Each row of the table is one of 7 magnesium-doped crystals. The columns give the substitution energy and density of states near the Fermi level from LDA calculations. VASP was used for all of them.

```
crystal   crystal structure                                                               defect  substitution energy (eV)  DOS within 0.4 eV of the Fermi level (states/eV per atom)
LiAg7                 Fm-3m                                           Mg-doped, cell of 32 atoms                     −0.86                                                      0.287
LiNiCu2              P4/mmm                                           Mg-doped, cell of 32 atoms                     −0.20                                                      0.420
Ag3Sb                  Pmm2                                           Mg-doped, cell of 32 atoms                     −0.70                                                      0.263
LiInO                  Cmmm  Mg-doped, −0.8% biaxial strain in the (110) plane, cell of 24 atoms                     −1.17                                                      0.163
Li                      hcp                                           Mg-doped, cell of 48 atoms                     −0.15                                                      0.464
LiAlPI                  R3m                                           Mg-doped, cell of 28 atoms                     −0.61                                                      0.192
Ti5Al2C3               R-3m                                           Mg-doped, cell of 40 atoms                      3.76                                                      0.339
```

The density of states near the Fermi level is highest for Mg-doped Li (0.464 states/eV per atom). It is lowest for Mg-doped LiInO (0.163 states/eV per atom). A higher density of states near the Fermi level usually means a higher substitution energy in this table. The link is a tendency, not an exact one. Compare Mg-doped LiAg7 with Mg-doped LiAlPI. The density of states near the Fermi level of Mg-doped LiAg7 is higher, 0.287 states/eV per atom against 0.192 states/eV per atom. But the substitution energy of Mg-doped LiAg7 is lower, −0.86 eV against −0.61 eV. Each defect is neutral. The reference for its energy is exchange of atoms with the pure elements.